For 10 antimony-doped crystals, the distance to the site's neighbours and change in volume per atom were calculated with SevenNet-l3i5, using SevenNet 0.13.0, and are collected in the table.

| crystal | crystal structure | defect | mean distance to neighbours (Å) | change in volume (%) |
|---|---|---|---|---|
| Ge3N4 | P6_3/m | Sb-doped, cell of 28 atoms | 2.0235 | 2.8 |
| SiC | P6_3mc | Sb-doped, cell of 48 atoms | 2.0771 | 2.1 |
| SnGeSiC | P3m1 | Sb-doped, cell of 36 atoms | 2.2253 | 0.4 |
| SiGe | P-6m2 | Sb-doped, +0.8% biaxial strain in the (0001) plane, cell of 36 atoms | 2.6029 | 0.7 |
| Si3Ge4Sn | P-43m | Sb-doped, cell of 32 atoms | 2.6513 | 0.2 |
| Si3Ge7 | R3m | Sb-doped, cell of 30 atoms | 2.6562 | 1.6 |
| CoNiSi4 | Pmmn | Sb-doped, cell of 24 atoms | 2.6749 | 4.0 |
| Cr4AlCuTe8 | F-43m | Sb-doped, cell of 28 atoms | 2.7264 | −0.4 |
| InP | wurtzite | Sb-doped, cell of 36 atoms | 2.7836 | 2.0 |
| ZnCdTe2 | R3m | Sb-doped, cell of 28 atoms | 3.0143 | 2.4 |

No consistent tendency links the change in volume per atom to the distance to the site's neighbours among the listed crystals. The distance to the site's neighbours ranges from 2.0235 Å for Sb-doped Ge3N4 to 3.0143 Å for Sb-doped ZnCdTe2.